Listed are 11 hydrogen interstitials in crystals that contain nitrogen with their maximum shift of a host atom and defect formation energy, as calculated with PBE in Quantum ESPRESSO.

| crystal | crystal structure | defect | max. shift of a host atom (Å) | defect formation energy (eV) |
|---|---|---|---|---|
| Ti2AlN | P6_3/mmc | H interstitial, cell of 33 atoms | 0.08 | 0.1 |
| YN | rock salt | H interstitial, cell of 33 atoms | 0.12 | 0.6 |
| ScN | rock salt | H interstitial, cell of 33 atoms | 0.13 | 0.9 |
| HfTiCN | R3m | H interstitial, cell of 29 atoms | 0.16 | 1.2 |
| Hf3TiN4 | Pm-3m | H interstitial, cell of 33 atoms | 0.16 | 1.6 |
| Al6P5N | P31m | H interstitial, cell of 37 atoms | 0.18 | 1.7 |
| GaInN2 | P-4m2 | H interstitial, cell of 33 atoms | 0.19 | 1.1 |
| Si3Ge3N8 | P-6 | H interstitial, cell of 29 atoms | 0.22 | 2.9 |
| GaN | zinc blende | H interstitial, cell of 33 atoms | 0.25 | 2.8 |
| Sc2AlN3 | P2/m | H interstitial, cell of 25 atoms | 0.42 | 1.2 |
| Al5GaN6 | Cm | H interstitial, cell of 37 atoms | 0.50 | 3.2 |

The H interstitial in Ti2AlN has the lowest defect formation energy (0.1 eV), and the H interstitial in Al5GaN6 the highest (3.2 eV). A higher defect formation energy tends to go with a larger maximum shift of a host atom. The H interstitial in Hf3TiN4 departs from this: its defect formation energy is higher than that of the H interstitial in GaInN2 (1.6 eV against 1.1 eV), yet its maximum shift of a host atom is smaller (0.16 Å against 0.19 Å). For the 3 crystals that contain gallium, the mean defect formation energy is 2.4 eV, against 1.3 eV for the others.

The defects are neutral, and their energies refer to atoms exchanged with the pure elements.